### Calculated volume per atom, Debye temperature and bulk modulus of crystals of space group Cm that contain carbon

The volume per atom, Debye temperature and bulk modulus of 12 crystals of space group Cm that contain carbon appear in the table that follows. They come from calculations with PET-MAD-S 1.6, carried out in UPET.

```
crystal	volume per atom (Å³)	elastic Debye temperature (K)	bulk modulus (GPa)
TiRuCN	10.0	588.1	222.8
HfTi5CN5	10.1	731.7	248.3
TaVCN	10.1	643.7	271.3
TiNbCN	10.5	730.5	252.7
HfSi4C5	11.3	705.4	200.8
HfTa2Nb3C6	11.4	553.9	249.3
TaNb2W3C5	11.4	480.6	272.8
Ti4TaW3C4	12.7	436.2	225.0
Zr3HfSi4C8	12.8	445.1	167.4
Si5Ge3PbC3	16.6	450.5	102.9
Si7GeSn3C3	18.1	430.0	88.0
Ag3Te2C3SN3	27.1	134.0	23.8
```

- Of all the crystals listed, TaNb2W3C5 has the highest bulk modulus (272.8 GPa) and Ag3Te2C3SN3 the lowest (23.8 GPa).
- The volume per atom and the bulk modulus broadly move in opposite directions: the crystals with a larger volume per atom are, for the most part, those with a lower bulk modulus.
- This does not hold for every pair. Although the volume per atom of TaNb2W3C5 (11.4 Å³) is larger than that of TiRuCN (10.0 Å³), the bulk modulus of TaNb2W3C5 is higher: 272.8 GPa against 222.8 GPa.
- Splitting the table, the mean bulk modulus is 254.6 GPa for the 4 crystals that contain tantalum and 163.3 GPa for the remaining ones.